Phonon-limited resistivity at 300 K and product of resistivity and mean free path of crystals that contain silver

Using the unnamed code and r2SCAN, the phonon-limited resistivity at 300 K and product of resistivity and mean free path were calculated for 8 crystals that contain silver, as listed in the table below.

```
crystal   structure  resistivity from phonons at 300 K (μΩ cm)  resistivity × mean free path (×10⁻¹⁶ Ω m²)
TiCu4Ag       F-43m                                         55                                        10.4
LiAg        WC type                                          6                                         9.3
Al5Ag          Pmmm                                          5                                         7.1
AgMo3    Cu3Au type                                         12                                         7.8
CuAg3    Cu3Au type                                          3                                         8.6
Cu3Ag          Cmmm                                          2                                         7.5
AgPtMo2        Pmm2                                         22                                        11.8
GaAg        WC type                                         12                                        10.6
```

TiCu4Ag has the highest phonon-limited resistivity at 300 K in the table, at 55 μΩ cm, and Cu3Ag the lowest, at 2 μΩ cm. Crystals with a larger product of resistivity and mean free path mostly have a higher phonon-limited resistivity at 300 K as well. It does not hold for LiAg and AgMo3. Here the crystal with the larger product of resistivity and mean free path, LiAg (9.3 ×10⁻¹⁶ Ω m² against 7.8 ×10⁻¹⁶ Ω m²), is also the one whose phonon-limited resistivity at 300 K is lower (6 μΩ cm against 12 μΩ cm).